Maximum atomic spin moment and surface energy, computed for films with (001) faces that contain cobalt

Values of maximum atomic spin moment and surface energy for 7 films with (001) faces that contain cobalt are given below. They were computed with FLEUR using PBEsol.

```
crystal	crystal structure	film	max. spin moment of an atom (μB)	surface energy (J/m²)
CoNi4(001)	C2/m	15.7 Å	1.741	2.77
Co4Ni(001)	C2/m	10.5 Å	1.872	3.13
CoO(001)	rock salt	8.3 Å	2.549	0.57
CoNi(001)	Fd-3m	3.5 Å	1.853	2.76
CoCu2(001)	I4/mmm	16.5 Å	1.635	1.89
Co2Cu(001)	P2/m	18.2 Å	1.743	1.98
Co(001)	fcc	19.1 Å	1.852	2.94
```

Of all entries, CoO(001) has the largest maximum atomic spin moment, at 2.549 μB, and CoCu2(001) the smallest, at 1.635 μB. Across the listed crystals, maximum atomic spin moment and surface energy vary without a clear connection.